**Crystals of space group Pm-3m, density and Young's modulus**

Calculated density and Young's modulus for 14 crystals of space group Pm-3m (LDA, GPAW 26.7.0).

| crystal | density (g/cm³) | Young's modulus (GPa) |
|---|---|---|
| Hf3NbC4 | 12.0 | 509.7 |
| HfAg3C | 11.1 | 74.2 |
| HfNb3C4 | 9.5 | 541.2 |
| Hg3PbF8 | 9.4 | 64.7 |
| ScAg3C | 8.2 | 106.3 |
| TiIn3N4 | 8.0 | 241.3 |
| MgPb3Se4 | 7.7 | 82.9 |
| Zr4PN3 | 6.9 | 346.0 |
| Ti3InN4 | 6.6 | 403.4 |
| Mg3PbSe4 | 5.6 | 95.1 |
| Ca3BiN | 5.2 | 128.2 |
| Y4P3S | 4.7 | 167.4 |
| SrB6 | 3.6 | 283.7 |
| Ca3PN | 2.8 | 141.8 |

In this table the density and the Young's modulus show no clear relation.